Using FLEUR with WC, we calculated the density of states near the Fermi level and Fermi velocity of 15 crystals of space group F-43m. The table summarises these values. The crystal structures used here had been relaxed beforehand with r2SCAN. The mean atomic mass is not a calculated result. It follows directly from the chemical formula.

\begin{tabular}{lrrr}
\hline
crystal & DOS within 0.2 eV of the Fermi level (states/eV per atom) & mean atomic mass (u) & mean Fermi velocity (×10⁵ m/s) \\
\hline
InCd2Pd & 0.262 & 111.52 & 11.23 \\
Mg2InPd & 0.247 & 67.46 & 11.16 \\
Li2InCd & 0.259 & 60.28 & 10.88 \\
LiZnAuSn & 0.248 & 97.00 & 10.44 \\
Li2GaAu & 0.296 & 70.14 & 10.33 \\
Li2InAg & 0.325 & 59.14 & 10.27 \\
LiCdAuSn & 0.264 & 108.76 & 10.01 \\
Li2InCu & 0.324 & 48.06 & 9.94 \\
Li2InPd & 0.372 & 58.78 & 8.83 \\
Li2HgBi & 0.596 & 105.86 & 5.12 \\
Fe2PtSn & 0.554 & 106.37 & 4.51 \\
Fe2PtPb & 0.563 & 128.49 & 4.42 \\
GaFe2Pt & 0.494 & 94.12 & 4.25 \\
LiScAuSn & 0.557 & 91.89 & 4.06 \\
Fe2PtSi & 0.704 & 83.71 & 3.77 \\
\hline
\end{tabular}

Crystals with a higher density of states near the Fermi level mostly have a lower Fermi velocity, although this is a tendency rather than a strict rule. Not every pair follows this. Although Li2HgBi has a higher density of states near the Fermi level than GaFe2Pt (0.596 states/eV per atom against 0.494 states/eV per atom), its Fermi velocity is higher (5.12 ×10⁵ m/s against 4.25 ×10⁵ m/s). We see the same kind of departure when comparing InCd2Pd with LiZnAuSn. Here InCd2Pd has the higher density of states near the Fermi level, 0.262 states/eV per atom as opposed to 0.248 states/eV per atom, and yet its Fermi velocity (11.23 ×10⁵ m/s) is higher than that of LiZnAuSn (10.44 ×10⁵ m/s). For the 4 crystals that contain platinum, the mean density of states near the Fermi level comes to 0.579 states/eV per atom. The remaining crystals average 0.341 states/eV per atom. Among these crystals, Fe2PtSi has the highest density of states near the Fermi level, at 0.704 states/eV per atom, and Mg2InPd the lowest density of states near the Fermi level, at 0.247 states/eV per atom.